Table contents: shear modulus, transverse speed of sound and volume per atom of 14 crystals of space group Cm, from PET-MAD-S 1.6 calculations performed with UPET 0.3.1.

| crystal | shear modulus (GPa) | transverse speed of sound (km/s) | volume per atom (Å³) |
|---|---|---|---|
| Ta2NbV2C5 | 147 | 3.86 | 10.36 |
| TaNb2W3C5 | 138 | 3.26 | 11.38 |
| TaWO3 | 113 | 3.03 | 11.14 |
| Al3GaB2P6 | 68 | 4.86 | 17.30 |
| Si9Ge | 54 | 4.53 | 20.40 |
| YGaIn4N6 | 53 | 2.89 | 15.23 |
| AlGaIn2P4 | 39 | 3.08 | 22.89 |
| In3SbAsN | 26 | 2.06 | 25.19 |
| Cu2HgSiSe3S | 26 | 2.07 | 21.68 |
| Sc2Sn2Te5 | 23 | 2.04 | 31.81 |
| Cu4SiGeTe6 | 23 | 1.99 | 26.50 |
| Ge4Sn3Te6Se | 19 | 1.78 | 29.55 |
| MgCd5TeSe5 | 16 | 1.73 | 29.37 |
| CsK3Se6 | 9 | 1.59 | 33.13 |

Among the listed crystals, volume per atom is largest for CsK3Se6 (33.13 Å³) and smallest for Ta2NbV2C5 (10.36 Å³). Crystals with a higher shear modulus tend to have a smaller volume per atom. Sc2Sn2Te5 deviates from this trend: its shear modulus (23 GPa) exceeds that of MgCd5TeSe5 (16 GPa), yet its volume per atom (31.81 Å³) is larger than that of MgCd5TeSe5 (29.37 Å³). Averaged over the 3 crystals that contain tantalum, the volume per atom is 10.96 Å³. The other crystals average 24.82 Å³.